## Crystals that contain nitrogen: band gaps

For 6 crystals that contain nitrogen, the band gaps were calculated with AM05 using Quantum ESPRESSO 7.5. The results are given below. Prior to these calculations, the structures were relaxed with PBEsol. No calculation is involved in the mean atomic mass, which is determined by the formula.

| crystal | mean atomic mass (u) | band gap (eV) |
|---|---|---|
| Si3N4 (P6_3/m) | 20.0 | 4.21 |
| HfSi2N4 (Cc) | 41.5 | 1.88 |
| Sc2GaN3 (Immm) | 33.6 | 0.80 |
| NbCrCN (P4/mmm) | 42.7 | 0.00 |
| NbMoCN (P4/mmm) | 53.7 | 0.00 |
| HfMoN2 (P-6m2) | 75.6 | 0.00 |

Across the table, the mean atomic mass generally falls as the band gap rises. The tendency does not hold for HfSi2N4 and Sc2GaN3. Although HfSi2N4 has the larger band gap, 1.88 eV compared with 0.80 eV, its mean atomic mass of 41.5 u is higher than the 33.6 u of Sc2GaN3.